A table of films with (10-10) faces and their minimum direct gap and electron affinity

Here are 7 films with (10-10) faces with their minimum direct gap and electron affinity. None of these numbers were measured. They come from PBE calculations run in GPAW. The crystal structures were relaxed beforehand with a different method, LDA.

```
crystal,crystal structure,film,minimum direct gap (eV),electron affinity (eV)
AlN(10-10),wurtzite,5.4 Å,2.70,3.021
CdTe(10-10),wurtzite,3.9 Å,1.82,3.398
AlAs(10-10),–,"14 Å, As at the surface",1.71,3.703
GaP(10-10),wurtzite,9.9 Å,1.52,3.788
GaInO3(10-10),P6_3/mmc,11.4 Å,1.35,4.654
Al4As3N(10-10),–,"14 Å, N at the surface",1.03,3.686
Ga3As2N(10-10),–,"10 Å, N at the surface",0.23,4.486
```

- GaInO3(10-10) has the largest electron affinity in the table, at 4.654 eV. AlN(10-10) has the smallest, at 3.021 eV.
- The electron affinity and the minimum direct gap tend to move in opposite directions. Where the electron affinity is larger, the minimum direct gap is usually smaller.
- Not every crystal fits. GaP(10-10) has a larger electron affinity than Al4As3N(10-10), 3.788 eV against 3.686 eV. Yet its minimum direct gap is larger, 1.52 eV against 1.03 eV.
- Split the table in two. The 3 crystals that contain gallium average 4.309 eV in electron affinity, the rest 3.452 eV.